The table lists the outward shift of the neighbours and maximum shift of a host atom of 20 point defects in crystals that contain copper. All values were calculated with EAM in LAMMPS.

| crystal | crystal structure | defect | mean outward shift of neighbours (Å) | max. shift of a host atom (Å) |
|---|---|---|---|---|
| AlCu3 | P4/mmm | Cu-on-Al antisite, cell of 32 atoms | -0.017 | 0.017 |
| Fe2Co3Cu3 | P4mm | Fe-on-Cu antisite (next to 2 Co, 6 Cu and 4 Fe), cell of 32 atoms | -0.013 | 0.025 |
| Cu3AgPt | R3m | Ag-on-Pt antisite, cell of 35 atoms | 0.020 | 0.031 |
| CoNiCu | I4mm | Ni vacancy, cell of 26 atoms | -0.025 | 0.036 |
| CuPt2W | P4/mmm | Cu-on-Pt antisite, cell of 32 atoms | -0.028 | 0.040 |
| CoCu | WC type | Cu vacancy, cell of 35 atoms | -0.036 | 0.041 |
| CuAu7 | Fm-3m | Au vacancy (next to 12 Au), cell of 31 atoms | -0.048 | 0.048 |
| AlCu2Ag | P3m1 | Ag vacancy, cell of 35 atoms | -0.049 | 0.057 |
| CoCuPt2 | Pmmm | Cu vacancy, cell of 31 atoms | -0.036 | 0.072 |
| Al5Cu | P-3m1 | Cu-on-Al antisite (site 3 of 3), cell of 24 atoms | -0.029 | 0.075 |
| AlCu6Ag7 | Pm | Cu vacancy (site 6 of 6), cell of 27 atoms | -0.023 | 0.083 |
| Al3Cu2 | C2/m | Al-on-Cu antisite, cell of 35 atoms | 0.037 | 0.099 |
| NiCu9Pt2 | Cmmm | Cu vacancy (site 3 of 4), cell of 23 atoms | -0.046 | 0.099 |
| Cu4Pd | I4/m | Pd vacancy, cell of 29 atoms | -0.078 | 0.134 |
| Ta2Cu3Ag | P3m1 | Ta-on-Ag antisite, cell of 24 atoms | -0.006 | 0.217 |
| Al10CuPt4 | I4/mmm | Pt vacancy (site 1 of 2), cell of 29 atoms | -0.226 | 0.304 |
| CuW | P4/mmm | W vacancy, −3% biaxial strain in the (001) plane, cell of 31 atoms | -0.105 | 0.399 |
| TaAlCu | Amm2 | Al vacancy (next to 2 Al, 4 Cu and 6 Ta), cell of 35 atoms | -0.135 | 0.467 |
| NiCuPt | half-Heusler | Pt vacancy, cell of 23 atoms | -0.778 | 0.778 |
| Al2NiCuPt | P3m1 | Pt vacancy, cell of 29 atoms | -0.187 | 1.059 |

In this table, the maximum shift of a host atom tends to be smaller where the outward shift of the neighbours is larger. The Ta-on-Ag antisite in Ta2Cu3Ag and the Au vacancy in CuAu7 do not fit the tendency. The outward shift of the neighbours is -0.006 Å for the Ta-on-Ag antisite in Ta2Cu3Ag and -0.048 Å for the Au vacancy in CuAu7. The maximum shift of a host atom is 0.217 Å for the Ta-on-Ag antisite in Ta2Cu3Ag and 0.048 Å for the Au vacancy in CuAu7, so the maximum shift of a host atom of the Ta-on-Ag antisite in Ta2Cu3Ag is larger.